## Crystals that contain silicon: volume per atom and Poisson's ratio

Here we collect the volume per atom and Poisson's ratio of 7 crystals that contain silicon. Every value was calculated with PET-MAD-S 1.6, using UPET.

\begin{tabular}{lrrr}
\hline
crystal & structure & volume per atom (Å³) & Poisson's ratio \\
\hline
ZrHf3Si4C8 & Cm & 12.696 & 0.349 \\
HfRhSi & P-62m & 15.528 & 0.267 \\
Zr4Si3Ge & P2/m & 18.786 & 0.347 \\
Si6GeSn3C2 & P3 & 19.193 & 0.237 \\
CaScSiH & P-6m2 & 19.379 & 0.290 \\
Si2Ge3Sn & Cmc2\_1 & 23.527 & 0.235 \\
Y6Tl2SiC & Fm-3m & 26.833 & 0.240 \\
\hline
\end{tabular}

Of all the crystals in the table, ZrHf3Si4C8 has the highest Poisson's ratio at 0.349, while Si2Ge3Sn has the lowest Poisson's ratio at 0.235. If you sort the crystals by Poisson's ratio, the volume per atom generally falls as you go, if not at every single step.

Zr4Si3Ge goes against this: its Poisson's ratio is higher than that of HfRhSi (0.347 against 0.267), yet its volume per atom is larger (18.786 Å³ against 15.528 Å³). Compare Si6GeSn3C2 with Y6Tl2SiC: the Poisson's ratio is almost equal, 0.237 against 0.240, while the volume per atom is 19.193 Å³ against 26.833 Å³.